## Calculated maximum atomic spin moment and density of states near the Fermi level for crystals that contain manganese

LDA (VWN) calculations in FLEUR MaX-R8.1 gave the maximum atomic spin moment and density of states near the Fermi level listed here for 15 crystals that contain manganese. The crystal structures had been relaxed with PBEsol beforehand. Unlike the other columns, the mean atomic mass followed directly from the formula.

| crystal | max. spin moment of an atom (μB) | DOS within 0.2 eV of the Fermi level (states/eV per atom) | mean atomic mass (u) |
|---|---|---|---|
| Mn2Au3Ir3 (P-4m2) | 3.665 | 0.87 | 159.7 |
| MnPt (R-3m) | 3.417 | 1.20 | 125.0 |
| Mn3Au2PtSb3 (P3m1) | 3.969 | 0.37 | 124.3 |
| MnFePdPt (Cmmm) | 3.337 | 1.14 | 103.1 |
| MnSn2 (I4/mcm) | 2.047 | 0.61 | 97.5 |
| MnNi2Pt (Cmmm) | 3.321 | 1.07 | 91.9 |
| TaNbMn4 (F-43m) | 0.000 | 1.71 | 82.3 |
| CaMn2Sb2 (P-3m1) | 2.780 | 1.15 | 78.7 |
| Mn3Ni3Sn2 (P4mm) | 2.643 | 0.77 | 72.3 |
| SrMn2As2 (P-3m1) | 2.172 | 0.78 | 69.5 |
| MnReS4 (P2/m) | 0.833 | 0.38 | 61.6 |
| MnCoNi2 (F-43m) | 2.602 | 1.86 | 57.8 |
| Mn6GaSnC2 (P4/mmm) | 1.113 | 0.80 | 54.2 |
| Mn6AlSnC2 (P4/mmm) | 1.089 | 0.77 | 49.9 |
| Mn2S3 (R-3c) | 1.931 | 0.64 | 41.2 |

In most pairs of crystals, the one with the larger maximum atomic spin moment also had the higher mean atomic mass. Against this tendency, MnCoNi2 had a larger maximum atomic spin moment than TaNbMn4 (2.602 μB and 0.000 μB) but a lower mean atomic mass (57.8 u and 82.3 u).

The tendency also failed for CaMn2Sb2 compared with MnSn2: the maximum atomic spin moment was 2.780 μB for CaMn2Sb2 and 2.047 μB for MnSn2, so CaMn2Sb2 had the larger maximum atomic spin moment, but the mean atomic mass of CaMn2Sb2 (78.7 u) was lower than that of MnSn2 (97.5 u). The maximum atomic spin moment ranged from 0.000 μB for TaNbMn4 to 3.969 μB for Mn3Au2PtSb3. A mean maximum atomic spin moment of 3.511 μB was found for the 4 crystals that contain platinum, and of 1.898 μB for the others.